The table lists the electron affinity and net spin moment per atom of 6 films that contain vanadium. All values were calculated with PBE in SIESTA.

```
crystal,crystal structure,film,electron affinity (eV),net moment per atom (μB)
VNiSi(110),half-Heusler,7.8 Å,4.467,0.027
Zr3VO8(001),Immm,6.8 Å,4.266,0.083
V2Sn3O10(001),–,"8 Å, V at the surface",5.028,0.133
TiVO4(100),Pmn2_1,4.4 Å,5.066,0.153
VCrO4(110),I4_1md,6.8 Å,5.930,0.500
VMnO4(001),P2_1/c,4.9 Å,5.484,0.667
```

Sort the crystals by electron affinity. The net spin moment per atom then mostly grows as well. So a larger electron affinity tends to mean a larger net spin moment per atom. Not every pair follows the trend. Take VNiSi(110) and Zr3VO8(001), with an electron affinity of 4.467 eV and 4.266 eV. The net spin moment per atom values are 0.027 μB and 0.083 μB. So the net spin moment per atom of VNiSi(110) is smaller, against the trend. The electron affinity ranges from 4.266 eV for Zr3VO8(001) to 5.930 eV for VCrO4(110).